This brief covers 9 crystals of space group P-4m2. The basal-plane lattice thermal conductivity at 300 K and elastic constant C44 in the table come from my PBEsol calculations in the unnamed code.

| crystal | basal-plane lattice thermal conductivity at 300 K (W/(m K)) | C44 (GPa) |
|---|---|---|
| MgZnO2 | 44 | 69.91 |
| Al3AsP2 | 43 | 56.44 |
| Zn3CdO4 | 18 | 43.74 |
| In3AsP2 | 29 | 40.01 |
| CuInS2 | 14 | 35.73 |
| Al2GaInSb4 | 16 | 34.20 |
| InCuSe2 | 9 | 31.29 |
| AlGaIn2Sb4 | 12 | 30.39 |
| Hg4Te3Se | 1 | 20.16 |

- The highest basal-plane lattice thermal conductivity at 300 K in the table belongs to MgZnO2, at 44 W/(m K), and the lowest to Hg4Te3Se, at 1 W/(m K).
- As a rule, the elastic constant C44 is higher where the basal-plane lattice thermal conductivity at 300 K is higher, with some exceptions.
- I note an exception in In3AsP2 and Zn3CdO4. The basal-plane lattice thermal conductivity at 300 K is 29 W/(m K) for In3AsP2 and 18 W/(m K) for Zn3CdO4, and the elastic constant C44 is 40.01 GPa and 43.74 GPa, so the elastic constant C44 of In3AsP2 is lower.